For each of 17 crystals that contain yttrium, the table shows the mean nearest-neighbour distance, maximum zone-centre phonon frequency without LO shift and effective electron mass. These figures were computed with PBEsol, using the unnamed plane-wave code.

| crystal | mean nearest-neighbour distance (Å) | max. phonon at Γ, no LO shift (cm⁻¹) | electron mass (mₑ) |
|---|---|---|---|
| YTaSi2O8 (I-4m2) | 1.720 | 1046 | 1.87 |
| YTaO4 (Pmn2_1) | 1.938 | 953 | 0.98 |
| YNbO4 (P2/c) | 1.966 | 793 | 1.79 |
| YTaO4 (P2/c) | 1.974 | 801 | 1.63 |
| LaYAl2O6 (Imm2) | 1.979 | 747 | 0.79 |
| YAlO3 (cubic perovskite) | 1.990 | 789 | 0.45 |
| Y2Ti2O7 (Fd-3m) | 2.012 | 772 | 0.84 |
| YSc2AlO6 (P-6m2) | 2.013 | 810 | 0.62 |
| Y2ScAg3O6 (C2/m) | 2.082 | 619 | 0.60 |
| Y2GaN3 (P3m1) | 2.096 | 659 | 0.22 |
| YAlAsN (P3m1) | 2.117 | 646 | 0.83 |
| YNbPb2O6 (Fm-3m) | 2.190 | 837 | 0.27 |
| Y3Sc2GaN6 (C2/m) | 2.248 | 604 | 0.25 |
| YGaInN3 (P3m1) | 2.268 | 588 | 0.15 |
| Y2ScGaN4 (R3m) | 2.285 | 606 | 0.29 |
| YGaP2 (P3m1) | 2.450 | 346 | 0.11 |
| Y2TlCuS4 (Cmcm) | 2.552 | 337 | 0.58 |

In most pairs of crystals, the one with the larger effective electron mass has the smaller mean nearest-neighbour distance. Compare YAlAsN with YAlO3. With 0.83 mₑ against 0.45 mₑ, YAlAsN has the larger effective electron mass. Its mean nearest-neighbour distance, however, is larger, at 2.117 Å against 1.990 Å. YTaSi2O8 has the largest effective electron mass in the table, 1.87 mₑ. The smallest effective electron mass belongs to YGaP2, at 0.11 mₑ.